**Calculated refractive index and minimum direct gap of crystals of four elements**

For 8 crystals of four elements, the table reports the refractive index and minimum direct gap as calculated with PBE in VASP.

| crystal | structure | long-wavelength refractive index | minimum direct gap (eV) |
|---|---|---|---|
| CdPbTeSe | Pmm2 | 2.89 | 1.33 |
| TaCu3Se2S2 | Cmm2 | 2.54 | 2.15 |
| LiTa2AgO6 | Cmmm | 2.47 | 1.65 |
| ScAl2InN4 | P3m1 | 2.44 | 1.60 |
| SrLi3ScTe4 | P-43m | 2.33 | 2.02 |
| TiSiN2O | Cm | 2.32 | 2.05 |
| Sr2HfSnO6 | P4/mbm | 2.08 | 2.70 |
| CsRb3Br2F2 | I4/mmm | 1.50 | 4.14 |

A larger minimum direct gap generally goes along with a lower refractive index in this table, although the trend is not strict. One exception involves TaCu3Se2S2 and ScAl2InN4. The minimum direct gap of TaCu3Se2S2 (2.15 eV) exceeds that of ScAl2InN4 (1.60 eV), while its refractive index (2.54) is higher than that of ScAl2InN4 (2.44). The minimum direct gap ranges from 1.33 eV for CdPbTeSe to 4.14 eV for CsRb3Br2F2.